The volume per atom and density in this table belong to 15 crystals of two elements and result from calculations with PBE in the unnamed code. Unlike the other columns, the mean atomic mass comes from the chemical formula, not from a calculation.

| crystal | structure | mean atomic mass (u) | volume per atom (Å³) | density (g/cm³) |
|---|---|---|---|---|
| Hg2Se | P-3m1 | 160.1 | 25.5 | 10.40 |
| Ir3O | P6_3/mmc | 148.2 | 13.6 | 18.05 |
| Ta2N | P-3m1 | 125.3 | 13.6 | 15.36 |
| MoTe2 | Fm-3m | 117.0 | 24.6 | 7.90 |
| CsRu | CsCl type | 117.0 | 24.3 | 8.01 |
| PtAs3 | Cu3Au type | 105.0 | 17.8 | 9.77 |
| Sb3S2 | P4/mmm | 85.9 | 31.7 | 4.49 |
| Ta2C3 | P4/mmm | 79.6 | 10.4 | 12.72 |
| Zr2N | P4/mmm | 65.5 | 16.0 | 6.78 |
| GaP | I4mm | 50.3 | 18.4 | 4.54 |
| Si5Ge2 | P4mm | 40.8 | 17.6 | 3.85 |
| CdC4 | Pm-3m | 32.1 | 9.3 | 5.74 |
| Si2C3 | P6/mmm | 18.4 | 12.2 | 2.51 |
| AlC2 | I4/mmm | 17.0 | 9.5 | 2.97 |
| LiH | CsCl type | 4.0 | 7.9 | 0.84 |

The density ranges from 0.84 g/cm³ for LiH up to 18.05 g/cm³ for Ir3O. As the density rises, the mean atomic mass tends to rise too.

The tendency breaks for Ta2C3 and MoTe2. With 12.72 g/cm³ against 7.90 g/cm³, the density of Ta2C3 is higher, yet its mean atomic mass (79.6 u) is lower than that of MoTe2 (117.0 u). Although the atoms of MoTe2 are heavier, it is the less dense of the two, because they take up more room: 24.6 Å³ per atom against 10.4 Å³ for Ta2C3.